The table below collects the band gaps for 7 crystals of space group I-42d, computed with LDA (VWN) in FLEUR. These calculations start from structures relaxed earlier with another method, namely r2SCAN. The mean atomic mass column isn't a calculated result, since it simply follows from the formula. Keep in mind that LDA (VWN) tends to give band gaps smaller than the measured values.

| crystal | mean atomic mass (u) | band gap (eV) |
|---|---|---|
| CuSbN2 | 53.33 | 0.0 |
| AlAuS2 | 72.02 | 0.7 |
| MgSiAs2 | 50.56 | 1.1 |
| CdSiP2 | 50.61 | 1.2 |
| Lu2SnTe | 149.06 | 0.3 |
| In2SnTe | 118.99 | 0.0 |
| CuPN2 | 30.63 | 1.9 |

On the whole, band gap and mean atomic mass pull in opposite directions, in the sense that crystals whose band gap is larger mostly have a lower mean atomic mass. Not every pair fits. With 0.3 eV, Lu2SnTe has a larger band gap than CuSbN2 (0.0 eV), and still its mean atomic mass of 149.06 u is higher than that of CuSbN2, 53.33 u.